Crystals of space group P-3m1: calculated net spin moment per atom, volume per atom and formation energy

Calculated values of the net spin moment per atom, volume per atom and formation energy for 11 crystals of space group P-3m1 are summarized below. The calculations used PBEsol as implemented in VASP.

| crystal | net moment per atom (μB) | volume per atom (Å³) | formation energy (eV/atom) |
|---|---|---|---|
| Co6Ag | 1.362 | 11.3 | 0.1606 |
| Co6Pd | 1.421 | 11.1 | 0.0607 |
| FeCo3 | 1.742 | 10.5 | 0.0517 |
| Fe3Co2Pt | 2.020 | 11.9 | -0.0066 |
| CrCuTe2 | 0.776 | 20.5 | -0.0432 |
| Al2Co9Ge | 0.886 | 10.9 | -0.1514 |
| CrFeAs2 | 0.617 | 14.3 | -0.1920 |
| MnNiP2 | 0.402 | 12.2 | -0.5437 |
| TiTaCrN3 | 0.328 | 9.5 | -1.1920 |
| ScMn2InO6 | 0.738 | 11.2 | -2.1732 |
| Sr3Ti2RuO9 | 0.133 | 11.8 | -2.8434 |

In general, the formation energy is higher where the net spin moment per atom is larger, with some exceptions. An example that departs from the trend is Fe3Co2Pt. Its net spin moment per atom of 2.020 μB lies above the 1.362 μB of Co6Ag, yet its formation energy is lower: -0.0066 eV/atom against 0.1606 eV/atom.

A further exception is found for ScMn2InO6 and MnNiP2: ScMn2InO6 has the larger net spin moment per atom (0.738 μB against 0.402 μB), yet its formation energy of -2.1732 eV/atom is lower than the value of -0.5437 eV/atom for MnNiP2. The 5 crystals that contain cobalt have a mean formation energy of 0.0230 eV/atom, the others one of -1.1646 eV/atom.